For 17 crystals that contain magnesium, the table gives the band gaps as calculated with rSCAN in VASP 6.6.1. All structures here are relaxed beforehand with PBE. Unlike the other columns, the mean atomic mass is not a calculated result but follows from the formula.

```
crystal        structure  band gap (eV)  mean atomic mass (u)
Mg4ZnO5             R-3m            3.9                 24.26
NaLiMg2V2O8         Amm2            3.8                 22.03
Mg2ZrTiO6           Amm2            3.5                 28.37
Mg4Zn3O7            R-3m            3.3                 28.95
MgTe         zinc blende            2.9                 75.95
MgCdSe2O8           C2/m            2.8                 35.22
Mg3In2SiO8            Cm            2.8                 32.76
MgSnO3              C2/m            2.5                 38.20
Mg3As2              Ia-3            1.8                 44.55
MgCdSeS             P3m1            1.8                 61.94
Mg2Zn3O5             R3m            1.7                 32.47
MgBeSe4           P2_1/c            1.6                 58.20
MgPbSeS              R3m            1.1                 85.63
MgCd4O5              R3m            0.3                 55.39
Mg3SnO             Pm-3m            0.0                 41.52
MgCu4Sn            F-43m            0.0                 66.20
Y2MgGe2           P4/mbm            0.0                 69.48
```

Crystals with a larger band gap mostly have a lower mean atomic mass. The tendency fails for MgTe against Mg3SnO: the band gap of MgTe is larger (2.9 eV versus 0.0 eV), and still its mean atomic mass is higher (75.95 u versus 41.52 u). The mean band gap comes to 0.8 eV for the 3 crystals that contain tin, against 2.2 eV for the rest.